**Table of Poisson's ratio, formation energy and mean nearest-neighbour distance for crystals that contain silicon**

The following 8 crystals that contain silicon were calculated with MACE-MPA-0. The program was MACE 0.3.16. The table shows their Poisson's ratio, formation energy and mean nearest-neighbour distance. The mean atomic mass in the table was not computed. It is fixed by the chemical formula.

\begin{tabular}{lrrrr}
\hline
crystal & Poisson's ratio & formation energy (eV/atom) & mean atomic mass (u) & mean nearest-neighbour distance (Å) \\
\hline
HfZn2SiO6 (R3) & 0.40 & -2.49 & 43.3 & 1.880 \\
SiGe2Sn3O12 (P2) & 0.21 & -1.83 & 40.1 & 1.781 \\
SiGeN2O (P2\_1) & 0.20 & -1.19 & 28.9 & 1.706 \\
Ti3Co2NiSi3 (Amm2) & 0.31 & -0.80 & 44.9 & 2.416 \\
Mg2SiSnN4 (Aem2) & 0.28 & -0.74 & 31.4 & 1.877 \\
LiCdAgSiS4 (I-4) & 0.33 & -0.72 & 47.9 & 2.296 \\
ZnSiSbAs (I2\_12\_12\_1) & 0.32 & -0.06 & 72.5 & 2.494 \\
SiGe2C3 (Cm) & 0.30 & 0.47 & 34.9 & 1.787 \\
\hline
\end{tabular}

The Poisson's ratio and the mean atomic mass tend to rise together. Where the Poisson's ratio is higher, the mean atomic mass is mostly higher too. Compare HfZn2SiO6 and ZnSiSbAs. The Poisson's ratio of HfZn2SiO6 is higher, at 0.40 against 0.32. Yet its mean atomic mass is lower: 43.3 u against 72.5 u. The Poisson's ratio spans a range from 0.20 for SiGeN2O to 0.40 for HfZn2SiO6.